This memo covers 10 crystals that contain potassium. Their band gaps were calculated with GPAW using LDA, and the results are tabulated below. All structures were first relaxed at the PBEsol level. The mean atomic mass column comes from the formula alone and involves no calculation.

| crystal | structure | band gap (eV) | mean atomic mass (u) |
|---|---|---|---|
| KVSe2 | R3m | 0.000 | 62.00 |
| KTiSe2 | R3m | 0.000 | 61.23 |
| KTiPI | R3m | 0.000 | 61.21 |
| K4ZnP2 | R-3m | 0.679 | 40.53 |
| KCuO2 | Cmcm | 0.711 | 33.66 |
| K2PdBr4 | P4/mmm | 1.079 | 72.03 |
| KLiS2 | P6_3/mmc | 1.491 | 27.54 |
| KIO3 | R3m | 2.074 | 42.80 |
| KNa3F4 | Pm-3m | 5.316 | 23.01 |
| K3NaS2O8 | P-3m1 | 5.339 | 23.74 |

A higher mean atomic mass tends to go with a smaller band gap, although not in every case. K2PdBr4 and KTiPI are an exception: the mean atomic mass of K2PdBr4 is higher (72.03 u against 61.21 u), but its band gap of 1.079 eV is larger than that of KTiPI (0.000 eV).